# Selected films that contain lead and their calculated electron affinity and band gap

The following table presents the electron affinity and band gap of 10 films that contain lead, as calculated with LDA using GPAW. Structural relaxation preceded these calculations and was performed with r2SCAN.

```
crystal          crystal structure    film  electron affinity (eV)  band gap (eV)
PbF2(010)                     Pnma   9.6 Å                     2.1            4.1
PbSO3(010)                  P2_1/m   5.4 Å                     2.9            3.2
MgPbTeSe(11-20)                R3m   4.3 Å                     3.6            1.8
PbSe(001)                rock salt  12.5 Å                     3.7            1.0
Pb2TeSe(110)                  P4mm   6.3 Å                     3.8            1.0
SnPbTe2(110)                P4/mmm   6.4 Å                     3.7            0.8
PbTe(110)                rock salt  13.7 Å                     4.3            0.7
PbS(001)                 rock salt  14.8 Å                     3.9            0.7
SnPbTeS(100)                  Pmmn   8.7 Å                     4.0            0.5
PbO2(010)                     Pbcn   5.9 Å                     7.0            0.4
```

In general, the band gap tends to be smaller where the electron affinity is larger. Pb2TeSe(110) and SnPbTe2(110) do not follow the tendency. The electron affinity is 3.8 eV for Pb2TeSe(110) and 3.7 eV for SnPbTe2(110), so larger for Pb2TeSe(110), while the band gap of Pb2TeSe(110) (1.0 eV) is larger than that of SnPbTe2(110) (0.8 eV). The values of the band gap span the interval between 0.4 eV, found for PbO2(010), and 4.1 eV, found for PbF2(010).